Calculated values of longitudinal speed of sound, lattice parameter a and elastic constant C44 are given for 8 crystals of space group R3 that contain oxygen. All calculations were carried out in the unnamed code at the PBEsol level.

```
crystal        longitudinal speed of sound (km/s)  a (Å)  C44 (GPa)
La2MgHfO6                                    5.08   5.71       70.3
Li4TaNb2BiO12                                6.01   5.18       81.7
Mg2SiGeO6                                    8.73   4.86       91.5
TaNbAg2O6                                    5.28   5.48       31.4
Ti2AlCuO6                                    8.10   5.00       72.5
PbSb2O6                                      3.65   5.62       31.6
NaLiNb2O6                                    5.57   5.27       23.0
LaAl2GaO6                                    7.34   5.18       73.2
```

The smallest lattice parameter a was calculated for Mg2SiGeO6, 4.86 Å, whereas La2MgHfO6 reaches the largest lattice parameter a in the set, 5.71 Å. An inverse relation between longitudinal speed of sound and lattice parameter a is observed: a higher longitudinal speed of sound mostly goes with a smaller lattice parameter a. This does not hold for La2MgHfO6 compared with PbSb2O6. With a higher longitudinal speed of sound, 5.08 km/s versus 3.65 km/s, La2MgHfO6 nonetheless has a larger lattice parameter a, 5.71 Å versus 5.62 Å.